## Point defects in crystals that contain strontium compared by change in volume per atom and distance to the site's neighbours

Below are 14 point defects in crystals that contain strontium with their change in volume per atom and distance to the site's neighbours, all calculated with PBE using SIESTA 5.4.2.

| crystal | crystal structure | defect | change in volume (%) | mean distance to neighbours (Å) |
|---|---|---|---|---|
| Sr | fcc | Ca-doped, cell of 27 atoms | -0.6 | 4.08 |
| SrAg5 | P6/mmm | 25% K | 0.4 | 3.61 |
| Sr2Si | Pnma | 12.5% P | -0.9 | 3.42 |
| SrPd2 | cubic Laves | 25% Ba | 1.8 | 3.35 |
| SrS | rock salt | I-doped, cell of 32 atoms | 1.4 | 3.24 |
| SrIr2 | I4_1/amd | 25% La, −1% biaxial strain in the (001) plane | -0.3 | 3.22 |
| SrCa2MgPb2 | Pmn2_1 | 12.5% Ga | -0.9 | 3.11 |
| SrCl2 | fluorite | 6.25% Se | 1.3 | 3.11 |
| SrMg2Bi2 | P-3m1 | 16.7% Sn | -0.7 | 2.92 |
| Sr5CdO6 | Pmmm | Pb-doped, cell of 24 atoms | 0.4 | 2.64 |
| KSrCO3F | Amm2 | Y-doped, +2% biaxial strain in the (11-20) plane, cell of 28 atoms | -1.3 | 2.43 |
| BaSrNb2O6 | P4/mmm | 16.7% N | 0.0 | 2.02 |
| SrZrO3 | cubic perovskite | Ta-doped, cell of 40 atoms | -1.0 | 2.02 |
| BaSrLi2H6 | P4/mmm | 16.7% O | 1.0 | 1.90 |

The largest change in volume per atom belongs to SrPd2 with 25% Ba, at 1.8 %, and the smallest change in volume per atom to Y-doped KSrCO3F, at -1.3 %. The change in volume per atom gives no clear guide to the distance to the site's neighbours here.